## Calculated band gap and surface energy of films with (11-20) faces

For 7 films with (11-20) faces, the table gives the band gap and surface energy as calculated with PBEsol in the unnamed plane-wave code.

| crystal | crystal structure | film | band gap (eV) | surface energy (J/m²) |
|---|---|---|---|---|
| BaSi2(11-20) | P6/mmm | 8.2 Å | 0.00 | 0.53 |
| GaIn2P3(11-20) | P3m1 | 10.1 Å | 1.00 | 0.69 |
| TaPbSe2(11-20) | P-6m2 | 5.1 Å | 0.00 | 0.97 |
| MgZnCuO3(11-20) | P3m1 | 9.6 Å | 0.00 | 1.04 |
| ScP(11-20) | P6_3/mmc | 3.7 Å | 0.95 | 1.26 |
| HfNb2(11-20) | P-3m1 | 4.7 Å | 0.00 | 2.04 |
| Ta2BP(11-20) | R-3m | 8.3 Å | 0.00 | 2.76 |

Sorting by the band gap does not give any clear pattern in the surface energy. Highest value of surface energy: Ta2BP(11-20), 2.76 J/m². Lowest value: BaSi2(11-20), 0.53 J/m².